# Crystals of space group Pmm2: computed density of states near the Fermi level, volume per atom and formation energy

Here are 18 crystals of space group Pmm2. For each one we give the density of states near the Fermi level, volume per atom and formation energy, calculated with PBEsol in VASP.

```
crystal     DOS within 0.2 eV of the Fermi level (states/eV per atom)  volume per atom (Å³)  formation energy (eV/atom)
FeCo2Pd                                                         0.940                 11.77                        0.08
Hg7Pd                                                           0.331                 23.47                       -0.03
VW3Si4                                                          0.482                 14.29                       -0.18
Ge5C3                                                           0.110                 14.06                        0.50
ZrTa3Si4                                                        0.449                 16.15                       -0.37
NiAg3                                                           0.579                 15.10                        0.18
ZrV2MoSi4                                                       0.654                 14.49                       -0.35
NbMoCN                                                          0.150                 10.44                       -0.73
ZrNbW2N4                                                        0.261                 10.47                       -0.97
Zn3BiP                                                          0.248                 21.56                        0.09
FeCo2Ni4Ag                                                      0.957                 11.25                        0.12
GaC2N                                                           0.078                  8.31                        0.62
LaGaPt2Ge                                                       0.549                 19.05                       -0.99
ZrTi2CoSi4                                                      0.555                 14.55                       -0.54
TaNbSi2                                                         0.380                 15.62                       -0.39
Ag3Au3Sb2                                                       0.344                 19.20                        0.11
Ga2Cd3Pt3                                                       0.325                 16.85                       -0.20
Zn3Pt3Sb2                                                       0.393                 16.94                       -0.18
```

FeCo2Ni4Ag has the highest density of states near the Fermi level in the table, at 0.957 states/eV per atom. GaC2N has the lowest density of states near the Fermi level, at 0.078 states/eV per atom. Sort the crystals by the density of states near the Fermi level, and the formation energy shows no clear pattern. Among the crystals that contain cobalt, 3 in all, the mean density of states near the Fermi level is 0.817 states/eV per atom. Among the others it is 0.356 states/eV per atom.